Calculated values of the Fermi velocity, mean nearest-neighbour distance and bulk modulus are given below for 7 elemental crystals. They were obtained with rev-vdW-DF2, using CP2K 2026.2.

```
crystal  structure  mean Fermi velocity (×10⁵ m/s)  mean nearest-neighbour distance (Å)  bulk modulus (GPa)
Ir             fcc                             7.9                               2.7246               366.5
Hf             fcc                             4.6                               3.1542               104.3
Sb           Pm-3m                            15.4                               3.1446                51.1
Bi           Pm-3m                            16.2                               3.2993                44.9
Tl             bcc                            11.7                               3.4096                30.5
Li             bcc                             8.7                               3.0031                13.3
Cs             bcc                             5.3                               5.1179                 3.2
```

When the entries are compared, no systematic connection is found between the Fermi velocity and the bulk modulus. Among the crystals listed, Bi has the highest Fermi velocity, at 16.2 ×10⁵ m/s, whereas the lowest Fermi velocity, 4.6 ×10⁵ m/s, belongs to Hf.